### Calculated mean nearest-neighbour distance and density of crystals of space group Pm

For 11 crystals of space group Pm, the mean nearest-neighbour distance and density were calculated with SevenNet-l3i5 using SevenNet 0.13.0, and the results are given below. The column for the mean atomic mass is derived from the chemical formula of each crystal.

| crystal | mean nearest-neighbour distance (Å) | mean atomic mass (u) | density (g/cm³) |
|---|---|---|---|
| Nb3S2O2 | 2.2367 | 54 | 5.092 |
| AlIn3Sb4 | 2.7911 | 107 | 5.113 |
| ZrHf2TiO8 | 2.0339 | 52 | 7.477 |
| La3YO6 | 2.3553 | 60 | 6.250 |
| MgZn7Te8 | 2.6888 | 94 | 5.149 |
| Zn7HgSe8 | 2.5002 | 81 | 5.452 |
| ZrHf2Ti3H6 | 1.9110 | 50 | 7.219 |
| Si3Sn2Pb3 | 2.6243 | 118 | 5.930 |
| TaV3B4 | 2.0386 | 47 | 8.050 |
| HfSn3O8 | 1.9932 | 55 | 4.835 |
| KLiH2O2 | 1.4079 | 13 | 1.661 |

Among the listed crystals, the density of TaV3B4 is highest and that of KLiH2O2 is lowest, with 8.050 g/cm³ and 1.661 g/cm³ respectively. In this table, the density does not follow the mean atomic mass in any clear way.